### Density and mean nearest-neighbour distance of crystals of space group Pbcn

Using UPET 0.3.1, the density and mean nearest-neighbour distance of the 9 crystals of space group Pbcn collected in this table were computed with PET-MAD-S 1.6+D3(BJ). The mean atomic mass is not a calculated result but follows directly from the chemical formula.

\begin{tabular}{lrrr}
\hline
crystal & density (g/cm³) & mean nearest-neighbour distance (Å) & mean atomic mass (u) \\
\hline
La2O3 & 6.38 & 2.38 & 65.16 \\
Y2O3 & 5.36 & 2.23 & 45.16 \\
Sc2O3 & 4.10 & 2.06 & 27.58 \\
Ga2O3 & 6.68 & 1.93 & 37.49 \\
Te2C & 4.45 & 1.91 & 89.07 \\
CaNb2O6 & 4.81 & 1.91 & 35.76 \\
TiO2 & 4.36 & 1.86 & 26.62 \\
GeO2 & 6.39 & 1.86 & 34.88 \\
Al2O3 & 4.10 & 1.85 & 20.39 \\
\hline
\end{tabular}

- In most cases, a higher mean atomic mass goes together with a larger mean nearest-neighbour distance.
- This does not hold for Te2C compared with Sc2O3. With a higher mean atomic mass, 89.07 u versus 27.58 u, Te2C nonetheless has a smaller mean nearest-neighbour distance, 1.91 Å versus 2.06 Å.
- Among these crystals, La2O3 has the largest mean nearest-neighbour distance, 2.38 Å, and Al2O3 the smallest mean nearest-neighbour distance, 1.85 Å.
- Each step down the group in Sc2O3 2.06 Å, Y2O3 2.23 Å, La2O3 2.38 Å is accompanied by an increase in the mean nearest-neighbour distance.